### Crystals that contain titanium: density and volume per atom

Shown below are 17 crystals that contain titanium with their density and volume per atom. All values were calculated with PW91 using SIESTA.

```
crystal,density (g/cm³),volume per atom (Å³)
Sr2TiRuS6 (I4/m),4.145,20.693
Ti5Sn3 (P6_3/mcm),6.366,19.416
Li4ZrTi3 (I4mm),2.851,19.120
LaTiSeO2 (P4/mmm),5.946,16.631
TiAlW (P-6m2),8.937,16.023
TiSi2O6 (C222),2.310,15.976
TiCoSi2Ge2 (R3m),5.353,15.937
ZrTiPb2O6 (P4mm),7.631,14.133
HfTiN (Pmn2_1),9.464,14.059
Zr2HfTiO8 (C222),5.384,13.797
Sr2ZrTiO6 (I4/m),5.166,13.189
BaSrTi2O6 (P4/mmm),5.484,12.617
ZrTi3O8 (Cm),4.040,12.428
TiTa2WO8 (Pm),8.669,11.519
HfTiO4 (Pc),7.274,11.047
TiO2 (P4_2/mnm),4.144,10.668
Ti2CN (P4/mmm),5.099,9.912
```

The volume per atom ranges from 9.912 Å³ for Ti2CN to 20.693 Å³ for Sr2TiRuS6. In this table, the volume per atom and the density show no clear relation to each other.

In g/cm³, density equals 1.6605 times the mean atomic mass in u divided by the volume per atom in Å³. TiAlW and TiCoSi2Ge2 have nearly the same volume per atom (16.023 Å³ and 15.937 Å³) but clearly different values of the density: 8.937 g/cm³ and 5.353 g/cm³.